# Calculated formation energy, mean nearest-neighbour distance and density of crystals that contain tungsten

For 9 crystals that contain tungsten, the formation energy, mean nearest-neighbour distance and density were calculated with LDA using SIESTA 5.4.2, and the results are collected in the following table.

```
crystal	formation energy (eV/atom)	mean nearest-neighbour distance (Å)	density (g/cm³)
BaCdW2O8 (I-4)	-2.572	1.910	7.491
NbW3C4 (Pm-3m)	-0.050	2.176	13.953
NbW3 (R-3m)	-0.065	2.734	16.955
Zr2TiWSi4 (Pmm2)	-0.480	2.570	6.863
Ru3WO8 (Pmmm)	-1.720	1.936	8.204
TiTaW2 (P4/mmm)	-0.037	2.734	15.746
CrW2MoO12 (P4)	-2.257	1.775	5.958
TiW (Fd-3m)	-0.068	2.712	12.522
Ta2IrW (Heusler)	-0.319	2.739	19.372
```

The two ends of the range in formation energy are marked by TiTaW2, with -0.037 eV/atom, and by BaCdW2O8, with -2.572 eV/atom. Sorting the crystals by density reveals a general tendency for the formation energy to be higher where the density is higher.

A counterexample is provided by Ta2IrW, whose density of 19.372 g/cm³ is higher than the 13.953 g/cm³ of NbW3C4, while its formation energy of -0.319 eV/atom is lower than that of NbW3C4, which is -0.050 eV/atom. Separating the table into the 3 crystals that contain oxygen and the rest gives mean values of the formation energy of -2.183 eV/atom and -0.170 eV/atom respectively.

Whether all of these crystals can be made is not something calculations of this kind can show, and some exist only on paper.